# Table of outward shift of the neighbours and maximum shift of a host atom for phosphorus vacancies

The table below lists 17 phosphorus vacancies with their outward shift of the neighbours and maximum shift of a host atom, all calculated with PET-OMat-S in UPET 0.3.1.

```
crystal      crystal structure                                                     defect  mean outward shift of neighbours (Å)  max. shift of a host atom (Å)
In2PN                    P-4m2                                P vacancy, cell of 31 atoms                                 -0.24                          0.405
In3SbP2                   C222                  P vacancy (site 2 of 3), cell of 23 atoms                                 -0.23                          0.546
Al5In2As4P3                R3m        P vacancy (next to 1 Al and 3 In), cell of 41 atoms                                 -0.23                          0.303
MgSiP2                   I-42d                                P vacancy, cell of 31 atoms                                 -0.21                          0.353
CdP2                    Pna2_1                  P vacancy (site 1 of 2), cell of 23 atoms                                 -0.21                          0.392
Ga4As3P                  P-43m                                P vacancy, cell of 31 atoms                                 -0.13                          0.133
B2PN                        Cm                  P vacancy (site 2 of 3), cell of 35 atoms                                 -0.13                          0.339
GaInAsP                     Cm                  P vacancy (site 1 of 3), cell of 23 atoms                                 -0.12                          0.430
Al5As4P                    R3m                                P vacancy, cell of 39 atoms                                 -0.11                          0.415
Al3As2P                  I-4m2                                P vacancy, cell of 29 atoms                                 -0.10                          0.105
Ga2InP3                 Cmc2_1                  P vacancy (site 3 of 3), cell of 23 atoms                                 -0.07                          0.480
Fe2P                     P-62m                  P vacancy (site 1 of 2), cell of 26 atoms                                 -0.04                          0.288
Li2ZnCdP2                  R3m  P vacancy (next to 1 Cd, 4 Li and 3 Zn), cell of 23 atoms                                 -0.02                          0.371
WP2                     Cmc2_1                  P vacancy (5-fold site), cell of 35 atoms                                  0.09                          0.111
AgP2                    P2_1/c                  P vacancy (5-fold site), cell of 23 atoms                                  0.09                          0.374
Hf3Si3P8                    C2                  P vacancy (site 4 of 4), cell of 27 atoms                                  0.12                          0.332
KSnP                    P6_3mc                                P vacancy, cell of 23 atoms                                  0.44                          0.459
```

The P vacancy in In2PN sits at the low end with an outward shift of the neighbours of -0.24 Å, and the P vacancy in KSnP at the high end with 0.44 Å. For this set, knowing the outward shift of the neighbours tells you little about the maximum shift of a host atom. Of these crystals, 5 contain indium. Their mean outward shift of the neighbours is -0.18 Å, while the others have a mean of -0.02 Å.